Table of Young's modulus, maximum zone-centre phonon frequency without LO shift and longitudinal speed of sound for crystals of space group Imm2

Calculations with PET-OMAD-S in UPET 0.3.1 gave the Young's modulus, maximum zone-centre phonon frequency without LO shift and longitudinal speed of sound of 12 crystals of space group Imm2. These values are collected in the table.

```json
[
  {"crystal": "MgCdHgTe3", "Young's modulus (GPa)": 28.0, "max. phonon at Γ, no LO shift (cm⁻¹)": 252.5, "longitudinal speed of sound (km/s)": 2.953},
  {"crystal": "Si3Sn7", "Young's modulus (GPa)": 45.1, "max. phonon at Γ, no LO shift (cm⁻¹)": 321.2, "longitudinal speed of sound (km/s)": 3.580},
  {"crystal": "In5SbAs4", "Young's modulus (GPa)": 60.8, "max. phonon at Γ, no LO shift (cm⁻¹)": 216.8, "longitudinal speed of sound (km/s)": 3.799},
  {"crystal": "TaNbBiAs", "Young's modulus (GPa)": 165.6, "max. phonon at Γ, no LO shift (cm⁻¹)": 261.0, "longitudinal speed of sound (km/s)": 4.401},
  {"crystal": "HfMoAs2", "Young's modulus (GPa)": 217.9, "max. phonon at Γ, no LO shift (cm⁻¹)": 269.6, "longitudinal speed of sound (km/s)": 5.191},
  {"crystal": "Si3Ge2Sn", "Young's modulus (GPa)": 92.3, "max. phonon at Γ, no LO shift (cm⁻¹)": 456.8, "longitudinal speed of sound (km/s)": 5.298},
  {"crystal": "TiWAsP", "Young's modulus (GPa)": 260.6, "max. phonon at Γ, no LO shift (cm⁻¹)": 401.7, "longitudinal speed of sound (km/s)": 5.859},
  {"crystal": "TaNbC2", "Young's modulus (GPa)": 308.8, "max. phonon at Γ, no LO shift (cm⁻¹)": 556.5, "longitudinal speed of sound (km/s)": 6.212},
  {"crystal": "Si5Sn", "Young's modulus (GPa)": 101.3, "max. phonon at Γ, no LO shift (cm⁻¹)": 487.7, "longitudinal speed of sound (km/s)": 6.290},
  {"crystal": "Hf2NbCN2", "Young's modulus (GPa)": 397.0, "max. phonon at Γ, no LO shift (cm⁻¹)": 641.1, "longitudinal speed of sound (km/s)": 6.300},
  {"crystal": "Hf2TiCN2", "Young's modulus (GPa)": 406.5, "max. phonon at Γ, no LO shift (cm⁻¹)": 655.1, "longitudinal speed of sound (km/s)": 6.421},
  {"crystal": "W5Si9Ge", "Young's modulus (GPa)": 394.0, "max. phonon at Γ, no LO shift (cm⁻¹)": 436.0, "longitudinal speed of sound (km/s)": 6.516}
]
```

In most pairs of crystals, the one with the higher maximum zone-centre phonon frequency without LO shift also has the higher longitudinal speed of sound. TaNbC2 is an exception. Its maximum zone-centre phonon frequency without LO shift is higher than that of W5Si9Ge, 556.5 cm⁻¹ against 436.0 cm⁻¹. Yet its longitudinal speed of sound is lower, 6.212 km/s against 6.516 km/s. For Hf2TiCN2, the maximum zone-centre phonon frequency without LO shift is 655.1 cm⁻¹. No other crystal here reaches that. At the other end stands In5SbAs4, with 216.8 cm⁻¹.